## Computed bulk modulus and Debye temperature of crystals with the zinc-blende structure

The table lists 6 crystals with the zinc-blende structure with their bulk modulus and Debye temperature, calculated with r2SCAN in the unnamed plane-wave code.

| crystal | bulk modulus (GPa) | elastic Debye temperature (K) |
|---|---|---|
| InBi | 36.12 | 151.5 |
| InSb | 43.54 | 203.3 |
| InAs | 57.56 | 247.7 |
| MgS | 59.90 | 378.8 |
| CdS | 60.54 | 217.2 |
| HfN | 203.67 | 396.2 |

Comparing any two crystals, the one with the higher Debye temperature usually has the higher bulk modulus too. The tendency does not hold for InAs and CdS. Although InAs has the higher Debye temperature, 247.7 K compared with 217.2 K, its bulk modulus of 57.56 GPa is lower than the 60.54 GPa of CdS. The highest bulk modulus belongs to HfN, at 203.67 GPa. The lowest belongs to InBi, at 36.12 GPa.